Using SIESTA 5.4.2 with PBEsol+D3(BJ), the mean nearest-neighbour distance and elastic constant C33 were calculated for 11 crystals that contain indium, and the table below gives the values. Derived from the formula alone, the mean atomic mass is not a calculated result.

\begin{tabular}{lrrr}
\hline
crystal & mean nearest-neighbour distance (Å) & C33 (GPa) & mean atomic mass (u) \\
\hline
GaInTe2 (R3m) & 2.67 & 61.6 & 110 \\
InSe (R3m) & 2.65 & 50.1 & 97 \\
InSe (P-6m2) & 2.65 & 65.0 & 97 \\
InAs (wurtzite) & 2.63 & 113.3 & 95 \\
In2SeS (R3m) & 2.59 & 50.0 & 85 \\
In2AsP (P-4m2) & 2.57 & 88.3 & 84 \\
InP (wurtzite) & 2.54 & 134.3 & 73 \\
AlInAs2 (P3m1) & 2.49 & 135.2 & 73 \\
AlIn5P6 (P3m1) & 2.49 & 142.7 & 66 \\
AlInP2 (P3m1) & 2.40 & 158.0 & 51 \\
InAlN2 (P3m1) & 1.95 & 332.4 & 42 \\
\hline
\end{tabular}

On the whole, a larger mean nearest-neighbour distance goes with a lower elastic constant C33 in this table. Against this trend, InSe (P-6m2) has a larger mean nearest-neighbour distance than In2SeS (2.65 Å and 2.59 Å), but an elastic constant C33 that is higher, 65.0 GPa as opposed to 50.0 GPa.